**Table of density and volume per atom for crystals of space group Amm2**

For 7 crystals of space group Amm2, PET-MAD-S 1.6 calculations in UPET 0.3.1 yield the density and volume per atom shown in the table. The mean atomic mass does not come from the calculations. It follows directly from the formula. The calculations say nothing about whether each of these crystals can be made. Some of them exist only on paper.

```
crystal      density (g/cm³)  mean atomic mass (u)  volume per atom (Å³)
Li5PS4Cl2               1.99                  22.1                18.458
Sc3Al2InN6              4.32                  32.3                12.414
KNbO3                   4.56                  36.0                13.107
Si6GeSn                 3.37                  45.0                22.144
Mg7PbTe2Se6             3.89                  69.1                29.525
GaCuTeS                 5.30                  73.2                22.957
CsPbIBr2                4.65                 125.4                44.747
```

At 44.747 Å³, the volume per atom of CsPbIBr2 is the largest in the set. Sc3Al2InN6 has the smallest, 12.414 Å³. Crystals with a larger volume per atom mostly have a higher mean atomic mass as well. One exception is Li5PS4Cl2 compared with Sc3Al2InN6. Its volume per atom is larger (18.458 Å³ against 12.414 Å³), while its mean atomic mass is lower (22.1 u against 32.3 u).